**Table of gap between filled and empty levels, maximum shift of a host atom and outward shift of the neighbours for point defects in crystals that contain oxygen**

Calculations with PBE in Quantum ESPRESSO gave the gap between filled and empty levels, maximum shift of a host atom and outward shift of the neighbours of 10 point defects in crystals that contain oxygen shown in the table.

| crystal | crystal structure | defect | gap between filled and empty levels (eV) | max. shift of a host atom (Å) | mean outward shift of neighbours (Å) |
|---|---|---|---|---|---|
| CsClO4 | F-43m | Cs vacancy, cell of 23 atoms | 0.0 | 0.01 | 0.0 |
| PbSbBrO2 | I4mm | Sb vacancy, cell of 24 atoms | 0.0 | 0.44 | 0.4 |
| ZrHfO4 | P-4m2 | Zr vacancy, cell of 23 atoms | 0.2 | 0.19 | 0.1 |
| ZrTiO4 | Pnc2 | Ti-on-Zr antisite, cell of 24 atoms | 2.8 | 0.15 | −0.1 |
| AlGa2InO6 | Cm | Ga vacancy (site 2 of 2), cell of 29 atoms | 0.1 | 0.24 | 0.1 |
| MgZnO2 | R3m | O vacancy (next to 1 Mg and 3 Zn), +3% biaxial strain in the (0001) plane, cell of 27 atoms | 1.6 | 0.12 | −0.1 |
| Rh2O3 | R-3c | Rh vacancy, cell of 39 atoms | 0.0 | 0.19 | 0.1 |
| LuBi2ClO4 | P4/mmm | Cl vacancy, cell of 31 atoms | 0.0 | 0.02 | 0.0 |
| Ta3NbO10 | Pm | O vacancy (site 8 of 10), cell of 27 atoms | 0.3 | 0.13 | 0.0 |
| LaNbSi2O8 | I-4m2 | Si vacancy (site 2 of 2), cell of 35 atoms | 1.3 | 0.54 | −0.2 |

Outward shift of the neighbours and gap between filled and empty levels tend to move in opposite directions across the table. One exception: outward shift of the neighbours is 0.1 Å for the Zr vacancy in ZrHfO4 and 0.0 Å for the Cs vacancy in CsClO4, while gap between filled and empty levels is 0.2 eV for the Zr vacancy in ZrHfO4 and 0.0 eV for the Cs vacancy in CsClO4, so the gap between filled and empty levels of the Zr vacancy in ZrHfO4 is larger despite its larger outward shift of the neighbours. A further exception is the Ga vacancy in AlGa2InO6, which has the larger outward shift of the neighbours (0.1 Å against 0.0 Å for the Cl vacancy in LuBi2ClO4), yet its gap between filled and empty levels is larger than that of the Cl vacancy in LuBi2ClO4 (0.1 eV against 0.0 eV).